For this exercise we took 15 crystals of space group Imma and calculated their band gaps with PBE, using ABINIT 10.8.3. The results are in the table. The column with the mean atomic mass was taken from the formulas, not from the calculations.

```
crystal,band gap (eV),mean atomic mass (u)
ZrPtS4,0.52,69.1
TaNbAl4,0.00,63.6
MgF2,6.40,20.8
HfVW,0.00,137.8
ZrSnS4,0.29,56.4
ZrVW,0.00,108.7
ZrTaAl4,0.00,63.4
TaAl4W,0.00,78.8
TiSnS4,0.00,49.1
TiVW,0.00,94.2
Sc3GaN4,0.40,32.6
HfSnS4,0.32,70.9
Si4Ge,0.50,37.0
SrHfO3,4.06,62.8
MgAlGaO4,3.75,26.4
```

The band gap and the mean atomic mass tended to move in opposite directions. Crystals whose band gap was larger mostly had a mean atomic mass that was lower. The trend breaks for ZrPtS4 and TiSnS4. Although the band gap of ZrPtS4 is larger (0.52 eV, compared with 0.00 eV for TiSnS4), the mean atomic mass of ZrPtS4 is higher (69.1 u, compared with 49.1 u).